### Crystals that contain oxygen and their calculated mean nearest-neighbour distance and density

Calculations with CP2K at the optB88-vdW level yielded the mean nearest-neighbour distance and density reported below for 9 crystals that contain oxygen.

```
crystal,mean nearest-neighbour distance (Å),density (g/cm³)
Sr2NbSnO6 (P4/mmm),2.212,5.72
CaTiO3 (cubic perovskite),2.099,3.88
ZrHf3O8 (Cmmm),2.183,9.69
Sr3MgO4 (Pm-3m),2.515,4.58
PbO (Pmn2_1),2.275,8.96
HfSi3O8 (C2/m),1.819,5.98
HfSnO4 (Cmmm),2.086,7.92
ScGaO3 (R3),1.981,4.76
BaSrO2 (P4/mmm),2.698,5.42
```

Within this table, the mean nearest-neighbour distance and the density show no clear relation to each other. CaTiO3 and HfSnO4 are almost equal in mean nearest-neighbour distance, at 2.099 Å and 2.086 Å, but their densities of 3.88 g/cm³ and 7.92 g/cm³ are clearly distinct.